## Calculated Poisson's ratio and effective electron mass for crystals with the zinc-blende structure

Here we look at 6 crystals with the zinc-blende structure. Their Poisson's ratio and effective electron mass were calculated with WC in GPAW 26.7.0 and are given in the table.

\begin{tabular}{lrr}
\hline
crystal & Poisson's ratio & electron mass (mₑ) \\
\hline
BP & 0.136 & 0.308 \\
SiGe & 0.222 & 0.265 \\
SiSn & 0.244 & 0.130 \\
AlP & 0.277 & 0.316 \\
InP & 0.293 & 0.044 \\
TiC & 0.407 & 0.511 \\
\hline
\end{tabular}

For these crystals, the effective electron mass and the Poisson's ratio seem to vary independently of each other. The Poisson's ratio spans from 0.136 for BP to 0.407 for TiC.